Values of density and volume per atom in crystals that contain tantalum

The table lists the density and volume per atom of 7 crystals that contain tantalum, calculated with PBEsol+D4 in GPAW. The mean atomic mass follows directly from the composition and is not a calculated quantity.

| crystal | structure | density (g/cm³) | mean atomic mass (u) | volume per atom (Å³) |
|---|---|---|---|---|
| TaRu | P4/mmm | 15.23 | 141.0 | 15.4 |
| TaW | Cmmm | 18.51 | 182.4 | 16.4 |
| TaS2 | CdI2 type | 7.59 | 81.7 | 17.9 |
| TaS2 | P6_3/mmc | 7.58 | 81.7 | 17.9 |
| Ta2Se | P4/nmm | 13.55 | 147.0 | 18.0 |
| TaSeS | P3m1 | 8.45 | 97.3 | 19.1 |
| TaSe2 | CdI2 type | 9.19 | 113.0 | 20.4 |

The highest density belongs to TaW and the lowest density to TaS2 (P6_3/mmc). Where the mean atomic mass is higher, the density is usually higher too.

Compare Ta2Se and TaRu: mean atomic mass 147.0 u and 141.0 u, density 13.55 g/cm³ and 15.23 g/cm³. Despite the higher mean atomic mass, Ta2Se has the lower density. The lower density of Ta2Se relative to TaRu comes from its volume per atom (18.0 Å³ against 15.4 Å³), which outweighs its higher mean atomic mass.